In the table that follows, 8 crystals that contain arsenic are listed together with their minimum direct gap and birefringence. These values were not measured but calculated, with LDA in the unnamed code.

| crystal | minimum direct gap (eV) | birefringence, extraordinary less ordinary index |
|---|---|---|
| LaAsO4 (I4_1/amd) | 4.19 | 0.1040 |
| MgBe2As2 (P-3m1) | 2.49 | 0.0489 |
| Al2AsP (R3m) | 2.12 | 0.0000 |
| Al2AsP (P3m1) | 2.06 | -0.0008 |
| CaBiAsO6 (P312) | 2.02 | -0.3395 |
| AlAs (zinc blende) | 1.98 | 0.0000 |
| SrBiAsO6 (P312) | 1.94 | -0.3450 |
| BaBiAsO6 (P312) | 1.92 | -0.3058 |

Among the crystals of the table, LaAsO4 had the largest minimum direct gap, at 4.19 eV, and BaBiAsO6 the smallest, at 1.92 eV. Where the minimum direct gap was larger, the birefringence was mostly higher too. One exception was Al2AsP (P3m1): its minimum direct gap was larger than that of AlAs (2.06 eV against 1.98 eV), yet its birefringence, -0.0008, was lower than the 0.0000 of AlAs. A similar minimum direct gap did not mean a similar birefringence. The crystals Al2AsP (P3m1) and CaBiAsO6 had a minimum direct gap of 2.06 eV and 2.02 eV, but a birefringence of -0.0008 and -0.3395. The minimum direct gap decreased step by step along the series CaBiAsO6 2.02 eV, SrBiAsO6 1.94 eV, BaBiAsO6 1.92 eV, in which one element moved down its group and nothing else changed.